## Band gap and ionisation energy of selected films that contain phosphorus

Calculated values of band gap and ionisation energy are tabulated for 7 films that contain phosphorus. The method is RPBE and the program Quantum ESPRESSO 7.5. Structural relaxation had been carried out beforehand with PBE.

```
crystal          crystal structure    film  band gap (eV)  ionisation energy (eV)
In3SbAsP(100)                 Imm2  11.1 Å          0.492                    4.57
InBP2(11-20)                   R3m   7.4 Å          0.638                    4.90
LiMgP(10-10)                 P-62m  11.3 Å          0.713                    3.68
Ga2SbP(110)                 Pmn2_1  10.7 Å          0.961                    4.76
Al2GaAs2P(100)               I-4m2   8.0 Å          1.182                    5.22
Al5As3P2(11-20)                R3m   8.0 Å          1.282                    5.43
Mg2PCl(11-20)                 P3m1  11.9 Å          1.717                    4.93
```

Crystals with a higher ionisation energy mostly have a larger band gap as well. The tendency does not hold for In3SbAsP(100) and LiMgP(10-10). Although In3SbAsP(100) has the higher ionisation energy of the two (4.57 eV, 3.68 eV), its band gap of 0.492 eV is smaller than the 0.713 eV of LiMgP(10-10). InBP2(11-20) and Mg2PCl(11-20) have nearly the same ionisation energy (4.90 eV and 4.93 eV) but clearly different band gaps (0.638 eV and 1.717 eV). Of all the entries, Mg2PCl(11-20) has the largest band gap, at 1.717 eV. The smallest is that of In3SbAsP(100), at 0.492 eV.